Calculations with PET-OMat-S in UPET 0.3.1 supplied the mean nearest-neighbour distance and surface energy shown below for 16 films with (11-20) faces that contain carbon.

```
crystal	crystal structure	film	mean nearest-neighbour distance (Å)	surface energy (J/m²)
TaSiC2(11-20)	R3m	9.6 Å	1.917	1.857
SiPbC2(11-20)	P3m1	5.1 Å	1.959	1.026
CrMoCN(11-20)	P3m1	7.0 Å	1.968	2.125
NbVC(11-20)	P3m1	6.0 Å	2.022	2.936
Zr2Ti2CN3(11-20)	R3m	6.3 Å	2.032	2.554
Si4C(11-20)	R3m	3.5 Å	2.056	0.665
TiTaC(11-20)	R3m	4.6 Å	2.058	2.981
SnGeSiC(11-20)	P3m1	7.5 Å	2.060	0.792
CdSiTeC(11-20)	P3m1	7.7 Å	2.089	0.333
TiV3Al2C2(11-20)	P3m1	5.8 Å	2.140	2.649
Si3Ge2C(11-20)	P3m1	7.2 Å	2.151	0.582
ZrTiC2(11-20)	R-3m	4.8 Å	2.163	3.184
Si6GeC(11-20)	R3m	5.5 Å	2.181	1.096
ZrHfC2(11-20)	R-3m	9.8 Å	2.221	3.146
MgSnTeC(11-20)	R3m	3.9 Å	2.250	0.302
Ge7C(11-20)	P3m1	7.6 Å	2.288	0.496
```

The surface energy ranges from 0.302 J/m² for MgSnTeC(11-20) to 3.184 J/m² for ZrTiC2(11-20). Within this set, knowing the mean nearest-neighbour distance of a crystal says little about its surface energy.